**Films with (100) faces: work function, surface energy and maximum atomic spin moment**

The table below lists the work function, surface energy and maximum atomic spin moment of 8 films with (100) faces, and every value in it was calculated with PBE in VASP.

```
crystal       crystal structure    film  work function (eV)  surface energy (J/m²)  max. spin moment of an atom (μB)
CrCuF4(100)                Cmmm  10.1 Å                 5.5                  0.731                              3.42
CrO2(100)              P4_2/mnm  11.1 Å                 6.1                  0.903                              2.23
NiPd(100)                  C2/m  13.0 Å                 5.0                  1.502                              0.88
Mn2FeGe(100)               Ama2   8.3 Å                 4.6                  1.794                              2.74
Ni2Pd(100)                 Immm   6.6 Å                 4.5                  1.870                              0.82
FeNi4(100)                 C2/m  10.8 Å                 4.8                  2.274                              2.82
FeNi(100)                P4/nmm   5.0 Å                 4.3                  2.377                              2.85
CrCoSi2(100)               P2_1   9.1 Å                 4.7                  2.444                              1.56
```

Of all the crystals listed, CrCoSi2(100) has the highest surface energy (2.444 J/m²) and CrCuF4(100) the lowest (0.731 J/m²). In most cases, the crystal with the higher surface energy of a pair is also the one whose work function is smaller, so one property tends to fall as the other rises. Not every pair follows the trend, however. FeNi4(100) has a higher surface energy than Mn2FeGe(100), with 2.274 J/m² compared with 1.794 J/m², but its work function of 4.8 eV is larger than the 4.6 eV of Mn2FeGe(100). The mean surface energy is 2.148 J/m² for the 3 crystals that contain iron and 1.490 J/m² for the crystals that remain.